For 11 crystals of space group Pmm2 that contain nitrogen we compute the mean nearest-neighbour distance and density with PET-OMat-S in UPET. The table gives the values. The mean atomic mass does not come from the calculations. It follows from the formula.

| crystal | mean nearest-neighbour distance (Å) | density (g/cm³) | mean atomic mass (u) |
|---|---|---|---|
| Ta3NbN4 | 2.233 | 13.06 | 86.47 |
| TaMoN2 | 2.208 | 11.98 | 76.23 |
| ZrWN2 | 2.215 | 11.23 | 75.77 |
| Hf3Nb5N8 | 2.232 | 10.32 | 69.50 |
| CrWN2 | 2.110 | 11.75 | 65.96 |
| ZrHfNb2N4 | 2.246 | 9.31 | 63.94 |
| HfNb7C2N6 | 2.225 | 8.65 | 58.56 |
| AlIn3N4 | 2.042 | 6.10 | 53.43 |
| YSc2InN4 | 2.284 | 5.70 | 43.71 |
| NbVCN | 2.160 | 6.93 | 42.47 |
| YScAl2N4 | 2.110 | 4.63 | 30.48 |

The table shows a tendency for the density to increase with the mean atomic mass. A comparison of ZrWN2 and CrWN2 runs against this tendency. ZrWN2 has the higher mean atomic mass of the two (75.77 u against 65.96 u), while its density (11.23 g/cm³) is lower than that of CrWN2 (11.75 g/cm³). Here the heavier atoms of ZrWN2 do not make it denser than CrWN2. They occupy 11.2 Å³ each against 9.3 Å³, and with density defined as mean atomic mass over volume per atom, this explains why ZrWN2 is less dense. The density is highest for Ta3NbN4, at 13.06 g/cm³, and lowest for YScAl2N4, at 4.63 g/cm³.